## Crystals that contain yttrium and their mean nearest-neighbour distance and effective hole mass

This page gathers mean nearest-neighbour distance and effective hole mass for 18 crystals that contain yttrium. None of these numbers are measured. They come from PBEsol calculations run in SIESTA.

| crystal | structure | mean nearest-neighbour distance (Å) | hole mass (mₑ) |
|---|---|---|---|
| YTlTe2 | R-3m | 3.1524 | 0.2 |
| Y2Se3 | Immm | 2.8271 | 0.3 |
| LuYSe2F2 | R-3m | 2.5495 | 0.4 |
| NaYSe2 | R-3m | 2.8881 | 0.4 |
| YScAl2N4 | Pmm2 | 2.1074 | 0.4 |
| YSc4InN6 | C2/m | 2.2249 | 0.5 |
| Y4Sc2GaInN8 | Cm | 2.2802 | 0.5 |
| YInN2 | R-3m | 2.3846 | 0.6 |
| Y2ScAlO6 | R-3 | 1.9877 | 1.0 |
| Ba3Y2O6 | I4/mmm | 2.2825 | 1.4 |
| YAl2InO6 | Imm2 | 1.9475 | 1.5 |
| Y2GaInN4 | P-42m | 2.0977 | 1.6 |
| Y2TaNbO8 | P1 | 2.0327 | 1.8 |
| YGa2InO6 | P-3m1 | 2.0013 | 1.9 |
| Y2PF3 | Cmmm | 2.2561 | 2.0 |
| YTaNbAlO8 | P2 | 1.9329 | 2.1 |
| La5YO9 | Cm | 2.3594 | 2.4 |
| Y2SiGeO7 | Cm | 1.7922 | 2.8 |

- The largest mean nearest-neighbour distance in the table belongs to YTlTe2 (3.1524 Å). The smallest mean nearest-neighbour distance belongs to Y2SiGeO7 (1.7922 Å).
- If you compare pairs of crystals, the one with the larger mean nearest-neighbour distance mostly has the smaller effective hole mass.
- Not every pair follows this. For La5YO9 the mean nearest-neighbour distance is 2.3594 Å and the effective hole mass is 2.4 mₑ. For Y2ScAlO6 they are 1.9877 Å and 1.0 mₑ. So the larger mean nearest-neighbour distance here comes with the larger effective hole mass.
- The mean nearest-neighbour distance of YInN2 (2.3846 Å) is very close to that of La5YO9 (2.3594 Å). Their effective hole mass, 0.6 mₑ and 2.4 mₑ, is clearly different.